The following table holds mean nearest-neighbour distance and density of 14 crystals of space group P3m1, as computed with CHGNet 0.3.0 in the chgnet package. The mean atomic mass follows from the formula of each crystal and is no output of the calculations.

```
crystal      mean nearest-neighbour distance (Å)  density (g/cm³)  mean atomic mass (u)
TiCo6Si3Ge3                                2.374             7.25                 54.12
La2LuYO6                                   2.340             7.10                 63.77
LaCeO3                                     2.398             6.77                 65.41
GaInN2                                     2.014             6.39                 53.14
GaInAs2                                    2.544             5.21                 83.60
SrGaSnH                                    2.183             5.10                 69.27
Ga2AsP                                     2.408             4.61                 61.34
GaInP2                                     2.427             4.43                 61.62
GaBPN                                      1.785             4.21                 31.38
GaAl3N4                                    1.906             3.94                 25.84
Al2In2P3N                                  2.309             3.91                 48.82
CsYWMoO8                                   1.968             3.81                 52.47
Si5Ge3                                     2.404             3.44                 44.79
Al3BN4                                     1.764             3.24                 18.47
```

- The mean nearest-neighbour distance and the mean atomic mass tend to rise together here: a larger mean nearest-neighbour distance usually comes with a higher mean atomic mass.
- Not every pair follows the pattern. For Si5Ge3 and SrGaSnH, the mean nearest-neighbour distances are 2.404 Å and 2.183 Å, so Si5Ge3 has the larger mean nearest-neighbour distance, yet the mean atomic masses are 44.79 u and 69.27 u, and the mean atomic mass of Si5Ge3 is the lower one.
- The mean nearest-neighbour distance is largest for GaInAs2 (2.544 Å) and smallest for Al3BN4 (1.764 Å).
- Replacing one element by the next heavier member of its group raises the mean nearest-neighbour distance each time: GaInN2 2.014 Å, GaInP2 2.427 Å, GaInAs2 2.544 Å.